## Crystals with the fcc structure: elastic constant C11, elastic constant C12, shear modulus and density of states near the Fermi level

Below you'll find elastic constant C11, elastic constant C12, shear modulus and density of states near the Fermi level of 8 crystals with the fcc structure, as calculated with WC in GPAW 26.7.0.

\begin{tabular}{lrrrr}
\hline
crystal & C11 (GPa) & C12 (GPa) & shear modulus (GPa) & DOS within 0.2 eV of the Fermi level (states/eV per atom) \\
\hline
Hf & 146.47 & 91.32 & 47 & 1.4 \\
Sc & 73.65 & 44.49 & 24 & 1.9 \\
Ru & 511.71 & 244.19 & 200 & 1.1 \\
Co & 328.21 & 194.93 & 114 & 1.1 \\
Ni & 315.24 & 184.07 & 105 & 1.6 \\
Ti & 139.98 & 105.38 & 36 & 1.6 \\
Rh & 452.37 & 202.48 & 165 & 1.3 \\
Pt & 341.80 & 243.03 & 68 & 1.8 \\
\hline
\end{tabular}

Crystals with a higher density of states near the Fermi level mostly have a lower shear modulus, though not in every case. An exception shows up with Ni, whose density of states near the Fermi level of 1.6 states/eV per atom is higher than that of Hf (1.4 states/eV per atom). Its shear modulus, 105 GPa, is nonetheless higher than the 47 GPa of Hf.